The band gaps below are computed values. We got them with LDA in ABINIT, for 9 crystals that contain oxygen. The geometries here were relaxed with PBEsol first. These calculations used them as they were. The mean atomic mass is just the formula, worked out. No calculation needed.

```json
[
  {"crystal": "YScTa2O8", "structure": "P2", "mean atomic mass (u)": 52.0, "band gap (eV)": 4.123},
  {"crystal": "Ba2CuClO2", "structure": "R-3m", "mean atomic mass (u)": 67.6, "band gap (eV)": 2.250},
  {"crystal": "TiSiSn2O8", "structure": "Cmm2", "mean atomic mass (u)": 36.8, "band gap (eV)": 1.894},
  {"crystal": "BaSrTi2O6", "structure": "P4/mmm", "mean atomic mass (u)": 41.7, "band gap (eV)": 1.779},
  {"crystal": "Ba2AlSbO6", "structure": "Fm-3m", "mean atomic mass (u)": 51.9, "band gap (eV)": 1.451},
  {"crystal": "BaAl2SnO6", "structure": "I-42m", "mean atomic mass (u)": 40.6, "band gap (eV)": 0.790},
  {"crystal": "K2TaVO6", "structure": "Fm-3m", "mean atomic mass (u)": 40.6, "band gap (eV)": 0.674},
  {"crystal": "HfWO5", "structure": "Pmm2", "mean atomic mass (u)": 63.2, "band gap (eV)": 0.181},
  {"crystal": "CdO", "structure": "rock salt", "mean atomic mass (u)": 64.2, "band gap (eV)": 0.000}
]
```

Compare the mean atomic mass with the band gap. There's no clear pattern in this table. Here's a pair worth a look. Mean atomic mass: 52.0 u for YScTa2O8, 51.9 u for Ba2AlSbO6. Close. Band gap: 4.123 eV and 1.451 eV. Not close.

Measured band gaps are usually larger than those from LDA.